Calculated values (PBEsol, GPAW) of the minimum direct gap, median optical transition energy and extinction coefficient at 589 nm for 8 crystals that contain selenium follow.

\begin{tabular}{lrrrr}
\hline
crystal & structure & minimum direct gap (eV) & median optical transition energy (eV) & extinction coefficient at 589 nm \\
\hline
MgSe & zinc blende & 2.5 & 5.9 & 0.000 \\
CuBSe2 & I-42d & 1.4 & 4.5 & 0.069 \\
AlCuSe2 & P6\_3/mmc & 1.1 & 4.8 & 0.299 \\
AlAgSe2 & I-42d & 1.1 & 4.8 & 0.229 \\
Ge4Te2SeS & Cm & 0.4 & 1.5 & 5.140 \\
CaWSe4 & I4\_1/a & 0.4 & 2.8 & 1.323 \\
MgSn2SeS2 & I4/mmm & 0.3 & 2.2 & 2.085 \\
Pb3Te2Se & I4/mmm & 0.3 & 1.9 & 5.393 \\
\hline
\end{tabular}

Of all entries, Pb3Te2Se has the highest extinction coefficient at 589 nm, at 5.393, and MgSe the lowest, at 0.000. The tendency is clear but not strict: a larger minimum direct gap usually means a lower extinction coefficient at 589 nm. An exception: Ge4Te2SeS, with minimum direct gap 0.4 eV, has an extinction coefficient at 589 nm of 5.140, while MgSn2SeS2, with minimum direct gap 0.3 eV, has 2.085. So Ge4Te2SeS has the larger minimum direct gap, but its extinction coefficient at 589 nm is higher.